Computed band gaps of selected crystals of the CdI2 type

For 10 crystals of the CdI2 type, the band gaps were computed with WC, using FLEUR MaX-R8.1. The results are given in the table. The crystal structures had been relaxed with PBE+D3(BJ) before these calculations. Unlike the other columns, the mean atomic mass follows from the chemical formula and needs no calculation.

| crystal | band gap (eV) | mean atomic mass (u) |
|---|---|---|
| HfTe2 | 0.0 | 144.56 |
| HfSe2 | 0.2 | 112.14 |
| MgI2 | 3.5 | 92.70 |
| TaS2 | 0.0 | 81.69 |
| HfS2 | 0.7 | 80.87 |
| TiSe2 | 0.0 | 68.60 |
| MgBr2 | 4.3 | 61.37 |
| ZrS2 | 0.6 | 51.78 |
| MgCl2 | 5.4 | 31.74 |
| MgF2 | 6.8 | 20.77 |

Crystals with a higher mean atomic mass mostly have a smaller band gap, though this is a tendency and not a strict rule. The trend does not hold for MgI2 and TiSe2. The mean atomic mass is 92.70 u for MgI2 and 68.60 u for TiSe2, while the band gap is 3.5 eV and 0.0 eV respectively, so the band gap of MgI2 is larger.

The mean band gap is 5.0 eV for the 4 crystals that contain magnesium and 0.2 eV for all others. Down the group, the band gap falls steadily: MgF2 6.8 eV, MgCl2 5.4 eV, MgBr2 4.3 eV, MgI2 3.5 eV.